### The change in volume per atom, substitution energy and density of states near the Fermi level of point defects in crystals that contain nickel

The table below holds the change in volume per atom, substitution energy and density of states near the Fermi level of 11 point defects in crystals that contain nickel, obtained from LDA calculations performed in the unnamed plane-wave code.

```
crystal    crystal structure                                                               defect  change in volume (%)  substitution energy (eV)  DOS within 0.4 eV of the Fermi level (states/eV per atom)
NiPdSi                 P-62m                                           Sn-doped, cell of 27 atoms                  2.75                     1.200                                                       0.23
Ni                       fcc                                           Ir-doped, cell of 27 atoms                  1.73                     0.214                                                       1.52
FeCoNi2B4                 Pm                                           Al-doped, cell of 32 atoms                  1.67                     1.859                                                       0.42
Ni2Ge               P6_3/mmc                                           Pd-doped, cell of 36 atoms                  1.45                     0.366                                                       0.55
CoNiCu2                 P4mm  Ir-doped, −3.6% biaxial strain in the (001) plane, cell of 36 atoms                  0.82                     0.734                                                       0.88
LiNiCu2               P4/mmm                                           Ga-doped, cell of 32 atoms                  0.79                    -1.102                                                       0.40
TiCoNiSi6               I4mm                                           Mn-doped, cell of 36 atoms                  0.32                     1.174                                                       0.41
FeNiPt2               P4/mmm                                           Cu-doped, cell of 32 atoms                  0.25                     0.175                                                       1.02
MnFeNiPt                P4mm                                           Cr-doped, cell of 32 atoms                  0.13                    -0.063                                                       0.99
CoNi3Si8              P4/mmm                                           Mn-doped, cell of 48 atoms                 -0.19                    -0.171                                                       0.18
NiPtSi2               Pmn2_1                                           Fe-doped, cell of 32 atoms                 -0.29                    -0.259                                                       0.27
```

In most cases, the substitution energy is higher where the change in volume per atom is larger. The trend does not hold for Ir-doped Ni and Mn-doped TiCoNiSi6. Although the change in volume per atom of Ir-doped Ni is larger (1.73 % versus 0.32 %), its substitution energy, 0.214 eV, is lower than that of Mn-doped TiCoNiSi6, 1.174 eV. Among these crystals, the change in volume per atom of Sn-doped NiPdSi is largest, at 2.75 %. That of Fe-doped NiPtSi2 is smallest, at -0.29 %. Averaged over the 3 crystals that contain platinum, the change in volume per atom is 0.03 %. The remaining crystals average 1.17 %.

The defects considered carry no charge. Their energies are given for atoms exchanged with the pure elements.